Maximum shift of a host atom and outward shift of the neighbours of point defects in crystals that contain sulfur

20 point defects in crystals that contain sulfur were calculated with Stillinger-Weber in LAMMPS 22 Jul 2025. The table gives their maximum shift of a host atom and outward shift of the neighbours.

```
crystal     crystal structure                                                                defect  max. shift of a host atom (Å)  mean outward shift of neighbours (Å)
ZnHgS2                   P3m1                            Zn vacancy (site 2 of 3), cell of 35 atoms                           0.67                                −0.223
Cd2TeS                    R3m                   Cd vacancy (next to 1 S and 3 Te), cell of 27 atoms                           0.46                                −0.294
Cd2SeS                  I-42d                                    Se-on-S antisite, cell of 40 atoms                           0.06                                 0.059
Zn3CdS4                 P-43m                                   Cd-on-Zn antisite, cell of 32 atoms                           0.13                                 0.125
ZnCd5Se4S2               P3m1                      Se-on-S antisite (site 2 of 2), cell of 36 atoms                           0.06                                 0.059
ZnS                       R3m                            Zn vacancy (site 1 of 5), cell of 29 atoms                           0.33                                −0.322
ZnHg2Te2S                Imm2                                    Te-on-S antisite, cell of 30 atoms                           0.22                                 0.215
ZnCd5Se2S4                 Cm                            Cd vacancy (site 2 of 5), cell of 23 atoms                           0.36                                −0.125
Cd6SeS5                    Cm                            Cd vacancy (site 3 of 6), cell of 35 atoms                           0.06                                −0.005
Zn2TeS                    R3m                                   Zn-on-Te antisite, cell of 28 atoms                           0.11                                −0.077
Cd3HgSeS3                P3m1                            Cd vacancy (site 1 of 3), cell of 31 atoms                           0.02                                 0.016
ZnCdSeS                  P3m1                            Cd vacancy (site 1 of 3), cell of 35 atoms                           0.41                                −0.281
Zn3Hg2SeS4                R3m            Se-on-S antisite (next to 1 Hg and 3 Zn), cell of 30 atoms                           0.12                                 0.074
Cd3TeS2                  P3m1  Te vacancy, −3% biaxial strain in the (0001) plane, cell of 23 atoms                           0.49                                −0.335
Zn2CdHgS4                P3m1                            Zn vacancy (site 2 of 2), cell of 31 atoms                           0.63                                −0.210
Zn4TeSe2S               P-42m                                    S-on-Se antisite, cell of 32 atoms                           0.08                                −0.075
Cd4Hg2Se5S                 Cm                            Cd vacancy (site 3 of 4), cell of 35 atoms                           0.07                                 0.015
Cd5Te4S                   R3m                            Cd vacancy (site 4 of 5), cell of 29 atoms                           0.60                                −0.544
Zn3Se2S                P6_3mc                      S-on-Se antisite (site 1 of 2), cell of 36 atoms                           0.08                                −0.073
Zn2Cd2SeS3               P3m1                                    S-on-Se antisite, cell of 32 atoms                           0.07                                −0.052
```

The Te-on-S antisite in ZnHg2Te2S has the largest outward shift of the neighbours in the table, 0.215 Å, and the Cd vacancy in Cd5Te4S the smallest, −0.544 Å. A larger outward shift of the neighbours tends to go with a smaller maximum shift of a host atom in this set. Counterexample: the Te-on-S antisite in ZnHg2Te2S, outward shift of the neighbours 0.215 Å, maximum shift of a host atom 0.22 Å, against the Cd vacancy in Cd6SeS5, outward shift of the neighbours −0.005 Å, maximum shift of a host atom 0.06 Å. The outward shift of the neighbours is larger for the Te-on-S antisite in ZnHg2Te2S, the maximum shift of a host atom larger. Another case is the Cd-on-Zn antisite in Zn3CdS4 against the S-on-Se antisite in Zn2Cd2SeS3. The outward shift of the neighbours is 0.125 Å for the Cd-on-Zn antisite in Zn3CdS4 and −0.052 Å for the S-on-Se antisite in Zn2Cd2SeS3, so the Cd-on-Zn antisite in Zn3CdS4 has the larger outward shift of the neighbours. Its maximum shift of a host atom, however, is larger, at 0.13 Å compared with 0.07 Å for the S-on-Se antisite in Zn2Cd2SeS3.